We calculated the maximum atomic spin moment and gap between filled and empty levels of 6 point defects in crystals that contain chlorine with PBEsol in SIESTA and list the results below. The crystal structures had been relaxed beforehand with PBE.

| crystal | crystal structure | defect | max. spin moment of an atom (μB) | gap between filled and empty levels (eV) |
|---|---|---|---|---|
| KCl | rock salt | K vacancy, cell of 31 atoms | 0.1 | 0.000 |
| YClO | P4/nmm | Cl vacancy, cell of 23 atoms | 0.1 | 0.298 |
| Na3ICl2 | P-3m1 | H interstitial, +2.4% biaxial strain in the (0001) plane, cell of 25 atoms | 0.5 | 1.180 |
| RbNiCl3 | P6_3/mmc | Rb vacancy, cell of 29 atoms | 1.3 | 0.000 |
| FePCl | Pmn2_1 | Fe interstitial, cell of 25 atoms | 1.5 | 0.208 |
| Cs2CoNiCl6 | P-3m1 | Cl vacancy, cell of 29 atoms | 2.5 | 0.058 |

Ranked by gap between filled and empty levels, the crystals show no orderly sequence in maximum atomic spin moment.